## Calculated density and volume per atom for crystals of space group P6/mmm that contain aluminium

We calculate the density and volume per atom of 8 crystals of space group P6/mmm that contain aluminium with PBE, running VASP 6.6.1, and collect the results in this table. The formula alone fixes the mean atomic mass, so this column is not a calculated result.

```
crystal   mean atomic mass (u)  density (g/cm³)  volume per atom (Å³)
NaAl2                       26             2.00                 21.31
Ti2Al                       41             4.17                 16.27
AlBiO4                      50             5.52                 15.04
Li4Al2Mo                    25             2.77                 15.19
Lu2AlN3                     70             7.98                 14.53
Al5Rh                       40             2.29                 28.79
AlIn2N3                     50             5.41                 15.27
AlIn                        71             5.00                 23.57
```

A higher density generally goes with a smaller volume per atom in this table. Compare AlIn with Li4Al2Mo: AlIn has a higher density (5.00 g/cm³ against 2.77 g/cm³), and still its volume per atom is larger (23.57 Å³ against 15.19 Å³). Density equals mean atomic mass over volume per atom. The volume per atom is larger for AlIn, but its mean atomic mass of 71 u exceeds the 25 u of Li4Al2Mo, so AlIn has the higher density. Al5Rh has the largest volume per atom in the table, at 28.79 Å³, and Lu2AlN3 has the smallest, at 14.53 Å³.